Computed degrees of spin polarisation near the Fermi level for a set of crystals that contain chromium

Below we give the degrees of spin polarisation near the Fermi level for 9 crystals that contain chromium, as calculated with AM05 in VASP. The crystal structures come from a prior relaxation with PBE. The mean atomic mass does not come from the calculations but follows directly from the formula.

\begin{tabular}{lrr}
\hline
crystal & degree of spin polarisation (\%) & mean atomic mass (u) \\
\hline
CrSb (NiAs type) & 28.5 & 86.9 \\
MnCrAs2 (P-3m1) & 8.3 & 64.2 \\
CrCuAs (P-62m) & 34.7 & 63.5 \\
CrFeAs (P-62m) & 30.8 & 60.9 \\
ZrHfCrN3 (I4mm) & 3.7 & 60.6 \\
Cr2AuRuO4 (C2/m) & 14.2 & 58.3 \\
ZrNbCrN3 (I4mm) & 2.2 & 46.4 \\
ZrTiCrN3 (I4mm) & 1.6 & 38.9 \\
MnCrO2 (I4\_1/amd) & 4.3 & 34.7 \\
\hline
\end{tabular}

The degree of spin polarisation near the Fermi level ranges from 1.6 % for ZrTiCrN3 to 34.7 % for CrCuAs. A higher mean atomic mass mostly goes with a higher degree of spin polarisation near the Fermi level in this set.

Compared with CrCuAs, CrSb has a higher mean atomic mass (86.9 u against 63.5 u), yet a lower degree of spin polarisation near the Fermi level (28.5 % against 34.7 %), contrary to the trend. MnCrAs2 and CrFeAs form another exception. MnCrAs2 has the higher mean atomic mass (64.2 u versus 60.9 u), yet its degree of spin polarisation near the Fermi level is lower (8.3 % versus 30.8 %). Averaged over the 3 crystals that contain zirconium, the degree of spin polarisation near the Fermi level is 2.5 %. The other crystals give a mean of 20.1 %.